## Change in volume per atom and maximum gap near the Fermi level of tin-doped crystals that contain arsenic

The table below gives the change in volume per atom and maximum gap near the Fermi level of 11 tin-doped crystals that contain arsenic, calculated with PBEsol in GPAW.

```
crystal      crystal structure                                                                defect  change in volume (%)  max. gap near the Fermi level (eV)
AlGa5As6                    Pm                                            Sn-doped, cell of 24 atoms                   3.2                                0.31
Al3Ga2InAs6                 Cm                                            Sn-doped, cell of 24 atoms                   2.5                                0.38
Al5GaAs6                  Pmm2                                            Sn-doped, cell of 24 atoms                   2.2                                0.46
B3SbAs2                   P3m1                                            Sn-doped, cell of 24 atoms                   2.1                                0.56
Al4As3P                   Amm2                                            Sn-doped, cell of 32 atoms                   1.7                                0.60
Al4AsP3                  I-42m   Sn-doped, −0.5% biaxial strain in the (001) plane, cell of 32 atoms                   1.6                                0.29
Al2AsP                     R3m  Sn-doped, +1.2% biaxial strain in the (0001) plane, cell of 28 atoms                   1.5                                0.87
Al5As4P                  I-4m2                                            Sn-doped, cell of 50 atoms                   0.5                                1.33
Tl3AsS3                    R3m  Sn-doped, +1.6% biaxial strain in the (0001) plane, cell of 28 atoms                   0.3                                0.52
Al3In3AsP5                P3m1                                            Sn-doped, cell of 48 atoms                   0.3                                0.61
Al2InAsP2                 Imm2                                            Sn-doped, cell of 30 atoms                   0.2                                1.01
```

In terms of change in volume per atom, Sn-doped AlGa5As6 (3.2 %) and Sn-doped Al2InAsP2 (0.2 %) mark the two ends of the range. As a rule, though not without exceptions, the crystals with a larger maximum gap near the Fermi level are those with a smaller change in volume per atom. Sn-doped Al5GaAs6 and Sn-doped Al4AsP3 illustrate an exception: the maximum gap near the Fermi level of Sn-doped Al5GaAs6 (0.46 eV) is larger than that of Sn-doped Al4AsP3 (0.29 eV), but the change in volume per atom of Sn-doped Al5GaAs6 (2.2 %) is larger than that of Sn-doped Al4AsP3 (1.6 %). A near match in maximum gap near the Fermi level, 0.60 eV for Sn-doped Al4As3P and 0.61 eV for Sn-doped Al3In3AsP5, does not carry over to the change in volume per atom, which is 1.7 % and 0.3 % respectively. If the table is divided according to whether the crystals contain gallium, the 3 that do have a mean change in volume per atom of 2.6 % and the rest 1.0 %.